# Work function, mean nearest-neighbour distance and surface energy for films with (010) faces

Calculated values (PBE, Quantum ESPRESSO) of the work function, mean nearest-neighbour distance and surface energy are tabulated for 12 films with (010) faces.

```
crystal,crystal structure,film,work function (eV),mean nearest-neighbour distance (Å),surface energy (J/m²)
Ba2Sn(010),Pnma,5.7 Å,2.0,3.42,0.34
Zr2HfCN2(010),Imm2,9.2 Å,2.5,2.21,1.44
Zr2TiNbN4(010),C2/m,6.3 Å,3.1,2.07,2.46
ZrSiC2(010),Pmc2_1,12.5 Å,3.3,1.96,1.84
HfTiC2(010),Pmmn,4.5 Å,3.4,2.14,1.73
In4Sn(010),C2/m,3.6 Å,4.0,3.12,0.39
GeSn(010),Fmmm,5.5 Å,4.0,2.69,0.38
CoNiSi2(010),Pmc2_1,11.7 Å,4.2,2.26,2.94
Hf2Nb3(010),Fmmm,9.8 Å,4.3,2.81,1.69
AlPd2(010),Pnma,8.2 Å,4.6,2.52,1.57
NiIrSi2(010),Pmc2_1,11.9 Å,4.7,2.33,2.59
InAlN2(010),Pmn2_1,11.8 Å,5.0,1.96,3.14
```

A tendency is seen for the mean nearest-neighbour distance to be smaller in crystals whose surface energy is higher. CoNiSi2(010) and ZrSiC2(010) run against this. CoNiSi2(010) has the higher surface energy (2.94 J/m² against 1.84 J/m²), but its mean nearest-neighbour distance, 2.26 Å, is larger than the 1.96 Å of ZrSiC2(010). The tendency is also not followed by NiIrSi2(010) when compared with HfTiC2(010). Although a higher surface energy is recorded for NiIrSi2(010) (2.59 J/m², against 1.73 J/m² for HfTiC2(010)), its mean nearest-neighbour distance of 2.33 Å is larger than that of HfTiC2(010), which is 2.14 Å.